**Calculated defect formation energy and density of states near the Fermi level of point defects in crystals that contain tungsten**

This table gives 10 point defects in crystals that contain tungsten and their defect formation energy and density of states near the Fermi level. All values come from PBE+D3(BJ) calculations run in GPAW.

```
crystal,crystal structure,defect,defect formation energy (eV),DOS within 0.4 eV of the Fermi level (states/eV per atom)
NbWTe2S2,P-6m2,"W vacancy, cell of 23 atoms",2.2,0.585
NbWSe4,P-6m2,"Se-on-W antisite, cell of 24 atoms",4.2,0.540
TaWS4,P-3m1,"S-on-W antisite, cell of 36 atoms",5.8,0.420
VWS4,P-6m2,"S vacancy (next to 3 W), cell of 23 atoms",3.5,0.336
Ta2W2SeS7,P3m1,"Se-on-S antisite (site 3 of 7), cell of 36 atoms",0.6,0.325
TaWMo2Se8,Pmm2,"Mo vacancy (site 1 of 2), cell of 23 atoms",4.1,0.308
NbWS4,P-6m2,"O interstitial, cell of 25 atoms",-0.2,0.294
TaW2MoSe8,Pmm2,"W vacancy (site 1 of 2), cell of 23 atoms",3.6,0.273
NbW3SeS7,Pm,"S vacancy (site 1 of 7), cell of 23 atoms",3.4,0.255
W2MoSnS8,P3m1,"S vacancy (site 6 of 8), cell of 35 atoms",3.6,0.166
```

The defect formation energy of the S-on-W antisite in TaWS4 is 5.8 eV. This is the highest value in the table. The defect formation energy of the O interstitial in NbWS4 is the lowest, at −0.2 eV. In this table, the defect formation energy and the density of states near the Fermi level show no clear relation. The defects are neutral. Their energies are for atoms exchanged with the pure elements.